**Comparison of density of states near the Fermi level and Fermi velocity across crystals that contain tellurium**

This table collects the density of states near the Fermi level and Fermi velocity of 9 crystals that contain tellurium. The values come from PBEsol calculations carried out in Elk 10.4.9. Prior to the calculations, each structure was relaxed using PBE. Mean atomic mass is determined by the formula and was not calculated.

```
crystal            DOS within 0.2 eV of the Fermi level (states/eV per atom)  mean atomic mass (u)  mean Fermi velocity (×10⁵ m/s)
YTe (WC type)                                                            1.3                108.25                           2.692
LaTe (rock salt)                                                         0.7                133.25                           6.047
IrTe2 (CdI2 type)                                                        0.6                149.14                           5.353
ZnSnTe2 (P4/mmm)                                                         0.6                109.82                           7.072
RhTe2 (CdI2 type)                                                        0.6                119.37                           6.008
InTe (rock salt)                                                         0.5                121.21                           9.314
TiTe2 (CdI2 type)                                                        0.5                101.02                           4.091
PtTe2 (CdI2 type)                                                        0.4                150.09                           5.401
CdTe (NiAs type)                                                         0.2                120.00                           4.567
```

YTe shows the highest density of states near the Fermi level of the set, 1.3 states/eV per atom, and CdTe the lowest, 0.2 states/eV per atom. The mean atomic mass and the density of states near the Fermi level show no evident connection here.